**Crystals that contain phosphorus: calculated densities**

Calculations with PBE+D3(BJ) in CP2K were carried out for 21 crystals that contain phosphorus, and the resulting densities are collected below. The column of mean atomic mass is derived from the chemical formula alone.

| crystal | structure | mean atomic mass (u) | density (g/cm³) |
|---|---|---|---|
| Sn6As3P | R-3m | 97 | 5.338 |
| In5SbAs2P2 | R3m | 91 | 5.226 |
| GaIn2As2P | Imm2 | 80 | 5.167 |
| Sr2SnSbP2 | P4mm | 80 | 4.668 |
| Ga2In4As3P3 | Cm | 76 | 5.013 |
| AlGaIn8As4P6 | P1 | 75 | 4.846 |
| Ga5InSb2AsP3 | Pm | 73 | 4.951 |
| InP | R-3m | 73 | 4.669 |
| Zn2PI | P3m1 | 72 | 4.688 |
| AlGa2In3As3P3 | P31m | 69 | 4.707 |
| Rb4PF | P-6m2 | 65 | 3.313 |
| Ca4AsPI2 | C2/m | 65 | 3.676 |
| GaInP2 | P3m1 | 62 | 4.438 |
| GaP | zinc blende | 50 | 4.117 |
| AlGa3P2N2 | P3m1 | 41 | 4.382 |
| GaBP2 | P-4m2 | 36 | 3.832 |
| AlP | NiAs type | 29 | 3.076 |
| AlBP2 | R3m | 25 | 2.641 |
| Al2GaB3P3N3 | P31m | 24 | 3.505 |
| GaB5P3N3 | Amm2 | 22 | 2.743 |
| AlB7P2N6 | Pm | 16 | 2.195 |

For Sn6As3P, a density of 5.338 g/cm³ is obtained, the highest in the table. The lowest, 2.195 g/cm³, is obtained for AlB7P2N6. A general tendency is seen: as the density becomes higher, the mean atomic mass mostly becomes higher too. An exception is seen for Ga5InSb2AsP3 and Sr2SnSbP2: Ga5InSb2AsP3 has the higher density of the two (4.951 g/cm³ against 4.668 g/cm³), yet its mean atomic mass is lower (73 u against 80 u). Sr2SnSbP2 is less dense than Ga5InSb2AsP3 although its atoms are heavier. This is because they take up more room, 28.322 Å³ per atom against 24.448 Å³, and density is mean atomic mass divided by volume per atom. Among the 5 crystals that contain boron, the density averages 2.983 g/cm³, against 4.517 g/cm³ among the others.